# Calculated surface energy, band gap and work function of films that contain antimony

The table collects the calculated surface energy, band gap and work function of 11 films that contain antimony, obtained with PBEsol as implemented in the unnamed plane-wave code.

| crystal | crystal structure | film | surface energy (J/m²) | band gap (eV) | work function (eV) |
|---|---|---|---|---|---|
| Ga3Sb2N(100) | I-4m2 | 7.8 Å | 0.2 | 0.00 | 4.285 |
| AuSn2Sb2(010) | Aea2 | 19.7 Å | 0.3 | 0.00 | 4.236 |
| Al4SbP3(11-20) | R3m | 6.0 Å | 0.8 | 0.00 | 5.155 |
| InNiPdSb(100) | Pmn2_1 | 5.5 Å | 1.2 | 0.00 | 4.273 |
| SrCu2Sb2(110) | P4/nmm | 6.8 Å | 0.7 | 0.00 | 4.112 |
| MnRhSb(110) | half-Heusler | 4.2 Å | 1.4 | 0.00 | 4.449 |
| NiSb2(010) | Pnnm | 12.5 Å | 1.0 | 0.00 | 4.564 |
| SbO2(001) | C2/c | 9.2 Å | 1.2 | 0.00 | 5.328 |
| YScSb(100) | P4/nmm | 8.6 Å | 1.3 | 0.00 | 3.511 |
| Zr6ZnSb2(10-10) | P-62m | 6.6 Å | 1.8 | 0.00 | 3.825 |
| NiSbSe(001) | P2_13 | 12.1 Å | 0.6 | 0.00 | 4.646 |

Within this set, the work function cannot be inferred from the surface energy, as no clear trend connects the two.